The table below lists the elastic constant C11, Young's modulus and mean nearest-neighbour distance I have calculated so far for 15 crystals of space group R3m that contain arsenic, using MACE-MPA-0 in MACE 0.3.16. The mean atomic mass in the table is not a calculated result. It follows directly from the formula of each crystal.

\begin{tabular}{lrrrr}
\hline
crystal & C11 (GPa) & Young's modulus (GPa) & mean nearest-neighbour distance (Å) & mean atomic mass (u) \\
\hline
Sb7As & 70 & 37 & 2.84 & 115.9 \\
Ga2In2Sb3As & 79 & 54 & 2.68 & 101.2 \\
GaIn4As2P3 & 101 & 67 & 2.57 & 77.2 \\
Ga2In3As2P3 & 105 & 72 & 2.53 & 72.7 \\
Al3GaIn3As7 & 103 & 66 & 2.53 & 72.8 \\
Al4GaSb2As3 & 103 & 72 & 2.52 & 64.6 \\
Ga2In3AsP4 & 113 & 79 & 2.50 & 68.3 \\
Y2Ni3AsCl & 116 & 51 & 2.50 & 66.3 \\
ZnSnAsP & 107 & 58 & 2.49 & 72.5 \\
Al3B2Sb2As3 & 117 & 83 & 2.35 & 57.1 \\
InB4Sb4As & 122 & 40 & 2.30 & 72.0 \\
Cu2SiGeAs2S2 & 106 & 72 & 2.28 & 55.2 \\
InBSbAs & 85 & 56 & 2.27 & 80.6 \\
Al4Ga4AsP3N4 & 139 & 104 & 2.06 & 38.2 \\
Al2Ga2AsN3 & 207 & 144 & 2.02 & 38.8 \\
\hline
\end{tabular}

The elastic constant C11 ranges from 70 GPa for Sb7As to 207 GPa for Al2Ga2AsN3. As far as I can see, the elastic constant C11 tends to run against the mean atomic mass: where the mean atomic mass is higher, the elastic constant C11 is usually lower. I note an exception in InB4Sb4As compared with Cu2SiGeAs2S2: its mean atomic mass is higher (72.0 u versus 55.2 u), while its elastic constant C11 is higher (122 GPa versus 106 GPa). Another exception comes from ZnSnAsP and Al4GaSb2As3. Although ZnSnAsP has the higher mean atomic mass of the two (72.5 u versus 64.6 u), its elastic constant C11 (107 GPa) is higher than that of Al4GaSb2As3 (103 GPa). Al4Ga4AsP3N4 and Al2Ga2AsN3 have nearly the same mean atomic mass (38.2 u and 38.8 u), yet their elastic constant C11 differs clearly, at 139 GPa against 207 GPa. The mean elastic constant C11 differs between the two groups, at 134 GPa for the 5 crystals that contain aluminium and 100 GPa for all others.